I run Stillinger-Weber calculations in LAMMPS for 18 crystals that contain selenium, and the table shows the resulting volume per atom and density. The mean atomic mass is not a calculated result. It follows from the formula alone.

| crystal | mean atomic mass (u) | volume per atom (Å³) | density (g/cm³) |
|---|---|---|---|
| Zn8SeS7 (Pm) | 52 | 20.3 | 4.234 |
| Cd3Se2S (Cc) | 88 | 26.7 | 5.465 |
| Zn2CdHg3Se3S3 (P31m) | 98 | 24.8 | 6.586 |
| Cd3Hg3Te3SeS2 (Cm) | 122 | 29.7 | 6.824 |
| Zn6Hg2SeS7 (P3m1) | 69 | 21.5 | 5.301 |
| ZnSe (P4_2/mnm) | 72 | 25.2 | 4.759 |
| ZnCd2HgSe2S2 (Aem2) | 89 | 25.0 | 5.915 |
| Cd5HgTe4Se2 (P3m1) | 119 | 31.8 | 6.218 |
| Cd2HgTe2Se (P3m1) | 127 | 31.7 | 6.633 |
| Zn4CdSe5 (R3m) | 77 | 23.7 | 5.388 |
| CdHg4Se5 (I-4m2) | 131 | 28.1 | 7.752 |
| Zn2CdSe2S (P3m1) | 72 | 23.5 | 5.107 |
| Cd8TeSe4S3 (R3m) | 90 | 27.3 | 5.467 |
| Cd5SeS4 (Cm) | 77 | 25.4 | 5.032 |
| Cd4Te3Se (P-43m) | 114 | 32.3 | 5.852 |
| Cd3Se2S (I-4m2) | 88 | 26.7 | 5.463 |
| Cd4Hg4Te6SeS (Pmm2) | 133 | 31.8 | 6.948 |
| ZnCd2Se2S (Cm) | 80 | 25.0 | 5.317 |

Of all the crystals here, CdHg4Se5 comes out with the highest density (7.752 g/cm³), while Zn8SeS7 has the lowest (4.234 g/cm³). Crystals with a higher mean atomic mass mostly have a higher density as well, though not without exception.

Compare Cd5SeS4 with Zn6Hg2SeS7. The mean atomic mass is 77 u for Cd5SeS4 and 69 u for Zn6Hg2SeS7. The density is 5.032 g/cm³ and 5.301 g/cm³. So Cd5SeS4 has the higher mean atomic mass and yet the lower density. The lower density of Cd5SeS4 comes from the room its atoms take up. They occupy 25.4 Å³ each, while those of Zn6Hg2SeS7 occupy 21.5 Å³, and this more than offsets the heavier atoms of Cd5SeS4. Of the crystals in the table, 8 contain mercury. Their mean density is 6.522 g/cm³, against 5.208 g/cm³ for the others.